**Density, mean nearest-neighbour distance and formation energy of crystals that contain strontium: calculated values**

Below are 11 crystals that contain strontium. Their density, mean nearest-neighbour distance and formation energy were computed at the PBE level with VASP 6.6.1. Note on the mass column: it comes from the formula alone, not from the calculations.

```
crystal      structure  density (g/cm³)  mean atomic mass (u)  mean nearest-neighbour distance (Å)  formation energy (eV/atom)
SrMg2             Cmcm              2.3                  45.4                                3.267                     -0.0263
SrPdPt            Imma             10.5                 129.7                                2.942                     -0.7457
SrAl2In2          Imm2              4.7                  74.2                                2.905                     -0.2165
SrAl3Ga           Cmmm              3.6                  47.7                                2.781                     -0.2997
SrPd2As2        I4/mmm              7.3                  90.1                                2.735                     -0.7657
SrPd2AsP          I4mm              7.0                  81.3                                2.622                     -0.7918
Sr3Hf3Al2C2      P-4m2              6.4                  87.6                                2.554                      0.0975
BaSrTiNbO6       F-43m              5.7                  46.2                                2.187                     -2.9531
Sr4ScNbO8         C2/m              4.9                  44.0                                2.149                     -3.0158
SrFeO2          P4/mmm              5.4                  43.9                                2.130                     -1.9405
SrLu2SnO6          R32              7.4                  65.2                                2.091                     -2.7340
```

Next we compare the formation energy with the mean nearest-neighbour distance. Crystals with a higher formation energy mostly have a larger mean nearest-neighbour distance as well. An exception to the trend: Sr3Hf3Al2C2 has a higher formation energy than SrPdPt (0.0975 eV/atom against -0.7457 eV/atom), but a smaller mean nearest-neighbour distance (2.554 Å against 2.942 Å). Next, compare SrFeO2 with BaSrTiNbO6. This comparison also goes against the tendency. The formation energy is -1.9405 eV/atom for SrFeO2 and -2.9531 eV/atom for BaSrTiNbO6, so the formation energy of SrFeO2 is higher. The mean nearest-neighbour distance is 2.130 Å for SrFeO2 and 2.187 Å for BaSrTiNbO6. Thus the mean nearest-neighbour distance of SrFeO2 is smaller than that of BaSrTiNbO6. The largest mean nearest-neighbour distance in the table belongs to SrMg2, at 3.267 Å. The smallest belongs to SrLu2SnO6, at 2.091 Å.

These results do not show which crystals can actually be made. Some of the crystals are known only from calculations.